Calculated density and mean nearest-neighbour distance of crystals that contain gallium

For 10 crystals that contain gallium, the table gives the density and mean nearest-neighbour distance as PBE calculations in CP2K yield them.

```
crystal     structure  density (g/cm³)  mean nearest-neighbour distance (Å)
Al2Ga3Sb5         R3m             4.78                                2.695
Al2GaNi2         P3m1             5.74                                2.444
Ga2InBP4         P3m1             4.04                                2.265
ScTaGa2As2       F222             8.22                                2.704
ScGa3N4         Pm-3m             6.20                                2.182
CeGaNi2P         I4mm             7.40                                2.466
AlGa3In2N6         Cm             5.86                                1.984
Ga4Sb3As        P-43m             5.20                                2.614
AlGa3Sb3As         Cm             4.89                                2.602
BaAl2Ga2         Imm2             4.66                                2.848
```

- At the top of the range in density stands ScTaGa2As2 with 8.22 g/cm³. At the bottom stands Ga2InBP4 with 4.04 g/cm³.
- The mean nearest-neighbour distance and the density show no clear relation in this table.
- The mean nearest-neighbour distance hardly separates Al2Ga3Sb5 from ScTaGa2As2, at 2.695 Å and 2.704 Å, while the density does, at 4.78 g/cm³ and 8.22 g/cm³.